Density and mean nearest-neighbour distance across crystals of space group P4/mmm that contain ruthenium

What follows is a table of 8 crystals of space group P4/mmm that contain ruthenium. The density and mean nearest-neighbour distance in it were calculated at the SevenNet-0 level with SevenNet 0.13.0. The mean atomic mass is listed for reference. It is fixed by the composition, not computed. Bear in mind that some of these crystals exist only on paper, and calculations of this kind cannot tell whether all of them can be made.

```
crystal    mean atomic mass (u)  density (g/cm³)  mean nearest-neighbour distance (Å)
Ba2HfRuO6                  65.0              7.6                               2.2206
Al5Rh2Ru3                  64.4              7.9                               2.5975
Ba2ZrRuO6                  56.3              6.5                               2.2230
Sr2HfRuO6                  55.1              6.8                               2.1811
Co3Ru2Si5                  51.9              7.4                               2.4413
Sr2NbRuO6                  46.5              5.8                               2.1523
Sr2ZrRuO6                  46.4              5.6                               2.1846
Ca2ZrRuO6                  36.8              4.6                               2.1550
```

In this set, Al5Rh2Ru3 has the largest mean nearest-neighbour distance, 2.5975 Å, and Sr2NbRuO6 the smallest, 2.1523 Å. Looking down the columns, crystals with a larger mean nearest-neighbour distance usually also show a higher density.

For Ba2ZrRuO6 and Ba2HfRuO6, the mean nearest-neighbour distance is 2.2230 Å and 2.2206 Å, and the density is 6.5 g/cm³ and 7.6 g/cm³. Here the crystal with the larger mean nearest-neighbour distance has the lower density, against the tendency. A clean example is Ca2ZrRuO6 2.1550 Å, Sr2ZrRuO6 2.1846 Å, Ba2ZrRuO6 2.2230 Å: one element runs down its group and the mean nearest-neighbour distance increases steadily.